Here is a table of 11 point defects in crystals that contain tantalum with their defect formation energy and maximum shift of a host atom, all calculated with MACE-MPA-0 in MACE 0.3.16.

```
crystal	crystal structure	defect	defect formation energy (eV)	max. shift of a host atom (Å)
LaTaO4	Cmc2_1	H interstitial, cell of 25 atoms	0.73	0.53
HfTaNbC3	P3m1	C interstitial, cell of 25 atoms	4.67	0.36
TiTaNb2C4	P2/m	Nb-on-Ti antisite, cell of 32 atoms	0.86	0.03
Ta2NbN3	Pmm2	Ta vacancy (site 3 of 3), cell of 23 atoms	2.22	0.13
K2TaNbO6	P4mm	O vacancy (next to 2 Ta), cell of 29 atoms	5.26	0.15
Y2TaNbO8	C2	Nb interstitial, cell of 25 atoms	3.98	0.33
Ba2ScTaO6	Amm2	O vacancy (next to 1 Ta), cell of 29 atoms	6.10	0.15
NaLiTa2O6	R3	Li vacancy, cell of 39 atoms	3.42	0.14
TaNbC2	R-3m	Nb vacancy, cell of 27 atoms	4.02	0.08
TaNbAl2N4O2	P1	O vacancy (next to 1 Al and 1 Ta), cell of 29 atoms	6.26	0.21
Ba3Ti2TaO9	P-3m1	Ba vacancy (site 1 of 2), cell of 29 atoms	3.62	0.25
```

The H interstitial in LaTaO4 has the largest maximum shift of a host atom, at 0.53 Å, while the Nb-on-Ti antisite in TiTaNb2C4 has the smallest, at 0.03 Å. I could not see any consistent connection between the defect formation energies and the maximum shifts of a host atom in this set. With defect formation energies of 3.98 eV and 4.02 eV, the Nb interstitial in Y2TaNbO8 and the Nb vacancy in TaNbC2 are very close in defect formation energy. Their maximum shifts of a host atom, 0.33 Å and 0.08 Å, are not. The defects are neutral, and their energies are for atoms exchanged with the pure elements.